**Calculated substitution energy and change in volume per atom of tellurium-doped crystals**

Listed below are 13 tellurium-doped crystals together with their substitution energy and change in volume per atom. Each value is the result of a PBEsol calculation performed in the unnamed code.

```json
[
  {"crystal": "K3I2Cl", "crystal structure": "P-3m1", "defect": "Te-doped, cell of 24 atoms", "substitution energy (eV)": 2.777, "change in volume (%)": -0.07},
  {"crystal": "ZnSb", "crystal structure": "Pbca", "defect": "Te-doped, cell of 32 atoms", "substitution energy (eV)": 0.194, "change in volume (%)": 0.44},
  {"crystal": "BiFeO3", "crystal structure": "R3c", "defect": "Te-doped, cell of 30 atoms", "substitution energy (eV)": 1.585, "change in volume (%)": 0.60},
  {"crystal": "ScZrAgSe4", "crystal structure": "Imma", "defect": "Te-doped, cell of 56 atoms", "substitution energy (eV)": 0.814, "change in volume (%)": 0.63},
  {"crystal": "InAgSe2", "crystal structure": "R-3m", "defect": "Te-doped, cell of 52 atoms", "substitution energy (eV)": 0.410, "change in volume (%)": 0.84},
  {"crystal": "Hf3N4", "crystal structure": "I-43d", "defect": "Te-doped, cell of 56 atoms", "substitution energy (eV)": 7.887, "change in volume (%)": 0.90},
  {"crystal": "MgSe", "crystal structure": "rock salt", "defect": "Te-doped, cell of 54 atoms", "substitution energy (eV)": 1.133, "change in volume (%)": 1.03},
  {"crystal": "Ag3AsS4", "crystal structure": "Pmn2_1", "defect": "Te-doped, cell of 32 atoms", "substitution energy (eV)": 0.534, "change in volume (%)": 1.30},
  {"crystal": "Sn", "crystal structure": "diamond", "defect": "Te-doped, cell of 32 atoms", "substitution energy (eV)": 0.850, "change in volume (%)": 1.60},
  {"crystal": "La2CuO4", "crystal structure": "I4/mmm", "defect": "Te-doped, cell of 35 atoms", "substitution energy (eV)": -0.030, "change in volume (%)": 2.44},
  {"crystal": "ZnS", "crystal structure": "P6_3mc", "defect": "Te-doped, cell of 32 atoms", "substitution energy (eV)": 1.395, "change in volume (%)": 2.57},
  {"crystal": "Cu2GeS3", "crystal structure": "Imm2", "defect": "Te-doped, cell of 30 atoms", "substitution energy (eV)": 0.846, "change in volume (%)": 2.59},
  {"crystal": "LiNbO3", "crystal structure": "R3c", "defect": "Te-doped, cell of 40 atoms", "substitution energy (eV)": 7.521, "change in volume (%)": 4.83}
]
```

No clear relation between the change in volume per atom and the substitution energy can be seen in this table. No crystal in the table exceeds the substitution energy of Te-doped Hf3N4, which is 7.887 eV, and none falls below that of Te-doped La2CuO4, which is -0.030 eV. Energies are reported for neutral defects, taking the pure elements as the reservoirs for exchanged atoms.